We calculate elastic constant C13 and elastic constant C12 for 10 crystals that contain cadmium with SevenNet-l3i5, using SevenNet, and list them below.

```
crystal,structure,C13 (GPa),C12 (GPa)
MgZn4Cd3O8,R-3m,107.5,203.4
CdSiN2,P3m1,93.6,90.0
ZnCdO2,P3m1,90.7,87.5
Cd4CF4,I4/mmm,64.8,53.6
ZnCd2Se2S,I-4m2,44.4,28.9
Sr2CdSi2O7,P-42_1m,43.8,70.8
Cd6TeS5,P3m1,35.7,42.1
CdSe,wurtzite,31.8,38.5
GaCdBiTe,R3m,24.0,28.0
Zn2Cd3Te5,R3m,23.1,27.3
```

Of all entries, MgZn4Cd3O8 has the highest elastic constant C12, 203.4 GPa, and Zn2Cd3Te5 the lowest, 27.3 GPa. Crystals with a higher elastic constant C12 tend to have a higher elastic constant C13 as well. Compare Cd6TeS5 with ZnCd2Se2S: the elastic constant C12 of Cd6TeS5 is higher at 42.1 GPa (against 28.9 GPa), but its elastic constant C13 of 35.7 GPa is lower than the 44.4 GPa of ZnCd2Se2S. Averaged over the 3 crystals that contain oxygen, the elastic constant C12 is 120.6 GPa. The others average 44.1 GPa.